Results for crystals of space group Pm-3m that contain boron: formation energy, lattice parameter a, elastic constant C44 and density

The table gives formation energy, lattice parameter a, elastic constant C44 and density for 8 crystals of space group Pm-3m that contain boron, calculated with PBE in VASP 6.6.1.

```
crystal  formation energy (eV/atom)  a (Å)  C44 (GPa)  density (g/cm³)
La3InB                      −0.1802  5.336         24              5.9
La3AlB                      −0.0275  5.292         24              5.1
BaB6                        −0.4087  4.278        105              4.3
SrB6                        −0.4502  4.199         73              3.4
CaB6                        −0.4082  4.148         41              2.4
ScRh3B                      −0.7547  4.119         76              8.7
CeB6                        −0.5152  4.117         72              4.9
YB6                         −0.4046  4.098         39              3.7
```

On the whole, the formation energy is lower where the elastic constant C44 is higher. Not every pair follows the tendency. BaB6 has a higher elastic constant C44 than CeB6 (105 GPa and 72 GPa), but its formation energy is higher (−0.4087 eV/atom and −0.5152 eV/atom).